The following table contains the lattice parameter c and mean nearest-neighbour distance of 17 crystals of space group P-62m that contain boron. None of the values are measured. They were obtained from calculations with MACE-MPA-0 in MACE 0.3.16.

| crystal | c (Å) | mean nearest-neighbour distance (Å) |
|---|---|---|
| CoMoB | 3.25 | 2.23 |
| K3Nb3B2O12 | 3.97 | 1.87 |
| Ti6Si2B | 3.35 | 2.50 |
| Ti3Ni3Si2B | 2.80 | 2.37 |
| VFeB | 2.94 | 2.15 |
| Ni6Sn2B | 3.04 | 2.28 |
| FeMoB | 3.15 | 2.23 |
| Ni6Pb2B | 3.14 | 2.29 |
| NbFeB | 3.23 | 2.27 |
| Fe6Ge2B | 2.86 | 2.27 |
| Ni6Si2B | 2.82 | 2.23 |
| HfMnB | 3.31 | 2.34 |
| HfCoB | 3.32 | 2.32 |
| Ni6BAs2 | 3.17 | 2.23 |
| K3Ta3B2O12 | 3.94 | 1.86 |
| HfFeB | 3.30 | 2.32 |
| Ni6BC2 | 3.21 | 2.01 |

In this set, Ti6Si2B stands at the top in mean nearest-neighbour distance, with 2.50 Å, and K3Ta3B2O12 at the bottom, with 1.86 Å. The mean nearest-neighbour distance does not follow the lattice parameter c in any evident way here.